## Calculated lattice parameter c and effective electron mass of crystals of space group P-42_1m

Table 1 gives calculated values of lattice parameter c and effective electron mass for 7 crystals of space group P-42_1m. The calculations used PBE and were run in CP2K 2026.2.

```
crystal  c (Å)  electron mass (mₑ)
HfGeO4    6.20                 0.4
HfSnO4    6.53                 0.4
SiGeO4    5.63                 0.3
SnSiO4    6.02                 0.2
VGaO4     5.89                 1.0
VAlO4     5.73                 1.7
ZrGeO4    6.26                 0.5
```

Within this table, the effective electron mass and the lattice parameter c show no evident correlation. Across the table, the effective electron mass is largest for VAlO4 and smallest for SnSiO4. The two values are 1.7 mₑ and 0.2 mₑ.